## Data on formation energy and effective hole mass for crystals that contain oxygen

For 12 crystals that contain oxygen, the formation energy and effective hole mass were calculated with LDA using GPAW 26.7.0 and are given below.

```json
[
  {"crystal": "GaBiSeO6", "structure": "P312", "formation energy (eV/atom)": -1.45, "hole mass (mₑ)": 0.557},
  {"crystal": "ZrO2", "structure": "fluorite", "formation energy (eV/atom)": -3.85, "hole mass (mₑ)": 0.701},
  {"crystal": "Mg2Zn3O5", "structure": "Cm", "formation energy (eV/atom)": -2.18, "hole mass (mₑ)": 0.740},
  {"crystal": "Ba2SrTi3O9", "structure": "P-3m1", "formation energy (eV/atom)": -3.49, "hole mass (mₑ)": 1.094},
  {"crystal": "SiGe2SnO8", "structure": "Imm2", "formation energy (eV/atom)": -2.23, "hole mass (mₑ)": 1.282},
  {"crystal": "ZrGeO4", "structure": "Cmmm", "formation energy (eV/atom)": -2.84, "hole mass (mₑ)": 1.655},
  {"crystal": "Mg4CdO5", "structure": "Immm", "formation energy (eV/atom)": -2.64, "hole mass (mₑ)": 1.668},
  {"crystal": "TiSiO4", "structure": "Cmmm", "formation energy (eV/atom)": -3.17, "hole mass (mₑ)": 1.740},
  {"crystal": "LaScO3", "structure": "P3m1", "formation energy (eV/atom)": -3.68, "hole mass (mₑ)": 2.047},
  {"crystal": "SiSe2O6", "structure": "P2_1/c", "formation energy (eV/atom)": -1.67, "hole mass (mₑ)": 2.612},
  {"crystal": "LuPO4", "structure": "I4_1/amd", "formation energy (eV/atom)": -3.32, "hole mass (mₑ)": 2.926},
  {"crystal": "Al2O3", "structure": "C2/m", "formation energy (eV/atom)": -3.35, "hole mass (mₑ)": 3.897}
]
```

The largest effective hole mass belongs to Al2O3 (3.897 mₑ), the smallest to GaBiSeO6 (0.557 mₑ). The formation energy varies without a discernible dependence on the effective hole mass.